Computed minimum direct gap, ionisation energy and electron affinity of sheets that contain sulfur

For 6 sheets that contain sulfur, the table gives the minimum direct gap, ionisation energy and electron affinity that GPAW with local orbitals yields at the LDA level. The crystal structures stem from an earlier rev-vdW-DF2 relaxation.

| crystal | form | minimum direct gap (eV) | ionisation energy (eV) | electron affinity (eV) |
|---|---|---|---|---|
| WS2 | 5 layers | 1.82 | 5.409 | 4.36 |
| Ge4TeSeS2 | single layer | 1.12 | 4.783 | 3.66 |
| GeSnS2 | 2 layers | 1.12 | 5.006 | 4.18 |
| GeS | single layer | 1.80 | 5.201 | 3.65 |
| WMoS4 | single layer | 1.78 | 6.101 | 4.32 |
| Sc2Ge2S5 | 2 layers | 0.95 | 6.288 | 5.34 |

We find no clear link between the electron affinity and the minimum direct gap in this set. Of all entries, WS2 has the largest minimum direct gap, at 1.82 eV, and Sc2Ge2S5 has the smallest, at 0.95 eV.